Table of formation energy, volume per atom and density: crystals of three elements

This table holds calculated formation energy, volume per atom and density for 19 crystals of three elements. The method is MACE-MPA-0+D3(BJ), and the program is MACE. The mean atomic mass is not a calculated result. It follows from the formula.

<table>
<tr><th>crystal</th><th>mean atomic mass (u)</th><th>formation energy (eV/atom)</th><th>volume per atom (Å³)</th><th>density (g/cm³)</th></tr>
<tr><td>AlBN2 (P-4m2)</td><td>16</td><td>-1.12</td><td>8.0</td><td>3.4</td></tr>
<tr><td>LuY3O6 (R3)</td><td>54</td><td>-3.79</td><td>14.3</td><td>6.2</td></tr>
<tr><td>Ti3Si3N8 (Pm)</td><td>24</td><td>-1.22</td><td>11.7</td><td>3.4</td></tr>
<tr><td>TiPtSi (Pnma)</td><td>90</td><td>-1.08</td><td>14.5</td><td>10.3</td></tr>
<tr><td>BiAsTe2 (P3m1)</td><td>135</td><td>-0.10</td><td>29.7</td><td>7.5</td></tr>
<tr><td>CdSiO3 (C2/m)</td><td>38</td><td>-2.22</td><td>12.1</td><td>5.2</td></tr>
<tr><td>SiGeO4 (P-42_1m)</td><td>27</td><td>-2.39</td><td>8.7</td><td>5.2</td></tr>
<tr><td>CsNbO3 (Amm2)</td><td>55</td><td>-2.48</td><td>18.9</td><td>4.8</td></tr>
<tr><td>Ca2PtO4 (Pbam)</td><td>48</td><td>-2.24</td><td>12.5</td><td>6.4</td></tr>
<tr><td>In2SeS (P3m1)</td><td>85</td><td>-0.55</td><td>28.8</td><td>4.9</td></tr>
<tr><td>Ba2Cl2O (Cmmm)</td><td>72</td><td>-2.67</td><td>28.5</td><td>4.2</td></tr>
<tr><td>HfTiO4 (Cmmm)</td><td>48</td><td>-3.46</td><td>11.5</td><td>7.0</td></tr>
<tr><td>ZrSiSe (P4/nmm)</td><td>66</td><td>-1.21</td><td>17.8</td><td>6.2</td></tr>
<tr><td>LiBiSe2 (P4mm)</td><td>93</td><td>-0.72</td><td>24.3</td><td>6.4</td></tr>
<tr><td>SrSnO3 (I4/mcm)</td><td>51</td><td>-2.51</td><td>13.4</td><td>6.3</td></tr>
<tr><td>MgTi2O5 (Cmcm)</td><td>25</td><td>-3.19</td><td>11.5</td><td>3.6</td></tr>
<tr><td>TaNb3Sb4 (Pmm2)</td><td>118</td><td>-0.13</td><td>20.8</td><td>9.4</td></tr>
<tr><td>TaNb3Sb4 (Fdd2)</td><td>118</td><td>-0.13</td><td>20.8</td><td>9.4</td></tr>
<tr><td>ZrSiO4 (F-43m)</td><td>31</td><td>-3.01</td><td>24.0</td><td>2.1</td></tr>
</table>

The largest volume per atom belongs to BiAsTe2 (29.7 Å³), the smallest to AlBN2 (8.0 Å³). A larger volume per atom tends to go with a higher mean atomic mass. Against this tendency, the volume per atom of ZrSiO4 exceeds that of LuY3O6 (24.0 Å³ against 14.3 Å³), while its mean atomic mass is lower: 31 u against 54 u. In2SeS likewise runs against the trend. Its volume per atom of 28.8 Å³ is larger than the 20.8 Å³ of TaNb3Sb4 (Pmm2), while its mean atomic mass of 85 u is lower than the 118 u of TaNb3Sb4 (Pmm2). Averaged over the 3 crystals that contain selenium, the volume per atom is 23.6 Å³. Over the remaining crystals it is 16.3 Å³. Volume per atom barely separates LiBiSe2 from ZrSiO4 (24.3 Å³, 24.0 Å³). Mean atomic mass does: 93 u against 31 u.